## Crystals that contain titanium: band gaps

For 10 crystals that contain titanium, the band gaps were calculated with revPBE using FLEUR. The results are collected in the following table. All calculations start from geometries relaxed with PBEsol. Unlike the other columns, the mean atomic mass is not obtained from the calculations but from the composition. Whether each of these crystals can be made is not settled by such calculations, and several exist only on paper.

```
crystal	structure	band gap (eV)	mean atomic mass (u)
LiTiTe2	P-3m1	0.00	78
TiPb2O4	I4/mmm	1.34	75
TiMo	CsCl type	0.00	72
Ti6CuIr	Pm-3	0.00	68
Cs4HfTiCl12	R-3m	2.44	66
TiMn2	P6_3/mmc	0.00	53
HfTiO4	P4/mmm	1.44	48
BaSrTiO4	I4mm	1.98	48
Sr2TiSnO6	P4/mcc	2.78	44
TiO2	P4_2/nmc	2.48	27
```

There is a general tendency for the band gap to be smaller in crystals whose mean atomic mass is higher. The tendency does not hold for TiPb2O4 and TiMn2. Although the mean atomic mass of TiPb2O4 is higher (75 u, compared with 53 u), its band gap of 1.34 eV is larger than the 0.00 eV of TiMn2. Taking the 5 crystals that contain oxygen as a group gives a mean band gap of 2.00 eV, compared with 0.49 eV for the rest of the table.